# Calculated melting point, elastic constant C11 and heat capacity at 300 K of crystals with the rock-salt structure

For 9 crystals with the rock-salt structure we ran PBEsol calculations in VASP 6.6.1. The table shows the resulting melting point, elastic constant C11 and heat capacity at 300 K. Melting points come from a machine-learned potential, with a correction to PBEsol.

```
crystal  melting point (K)  C11 (GPa)  isobaric heat capacity at 300 K (J/(K·mol of atoms))
TiC                3030.41      556.4                                                 17.12
ScSb               1859.38      169.0                                                 24.19
YSb                2200.63      162.7                                                 24.57
YBi                1947.97      146.6                                                 24.70
CaS                2483.58      138.9                                                 23.39
SnTe                959.55      137.6                                                 25.48
BaS                2173.93      104.4                                                 24.43
BaSe               2073.15       93.5                                                 24.92
SrTe               2146.89       86.2                                                 24.95
```

If you compare pairs of crystals, the one with the higher elastic constant C11 mostly has the lower heat capacity at 300 K. The tendency does not hold for YSb and CaS. The elastic constant C11 of YSb is 162.7 GPa and that of CaS is 138.9 GPa, but the heat capacity at 300 K of YSb (24.57 J/(K·mol of atoms)) is higher than that of CaS (23.39 J/(K·mol of atoms)). A further counterexample: YBi has a higher elastic constant C11 than BaS (146.6 GPa and 104.4 GPa), yet the heat capacity at 300 K of YBi is higher, at 24.70 J/(K·mol of atoms) against 24.43 J/(K·mol of atoms) for BaS. TiC comes out on top in elastic constant C11, at 556.4 GPa, while SrTe sits at the bottom with 86.2 GPa.